### Calculated density, volume per atom and formation energy of crystals of three elements

For 11 crystals of three elements, density, volume per atom and formation energy were calculated with PET-MAD-S 1.6+D3(BJ), using UPET.

```
crystal,structure,density (g/cm³),volume per atom (Å³),formation energy (eV/atom)
MoSeS,R3m,5.979,19.161,-0.91
NaBrF,I4/mmm,3.587,18.810,-1.98
Hf3Se2S4,C2/m,6.473,23.421,-1.78
Mg2AgSb,Heusler,5.659,20.410,-0.15
TaRuSb,half-Heusler,11.724,19.063,-0.46
PaRbF6,Cmme,4.882,18.302,-3.84
Ca3Se2S,P-6m2,3.454,24.857,-2.36
Ga2SeS,C2/m,4.527,22.969,-0.76
Si4GeC5,I-4m2,3.858,10.546,-0.22
In2CdS4,spinel,4.886,22.831,-0.90
Bi2Te2Se,R-3m,7.663,32.595,-0.36
```

The largest volume per atom belongs to Bi2Te2Se (32.595 Å³), the smallest to Si4GeC5 (10.546 Å³). Sorting by the volume per atom leaves the density without a clear pattern. Mean atomic mass divided by volume per atom gives the density. In units of u and Å³, a factor of 1.6605 yields g/cm³. For NaBrF and TaRuSb the volume per atom is close, 18.810 Å³ and 19.063 Å³, while the density is clearly apart, 3.587 g/cm³ and 11.724 g/cm³. 5 crystals here contain selenium. Their volume per atom averages 24.601 Å³, against 18.327 Å³ for the others.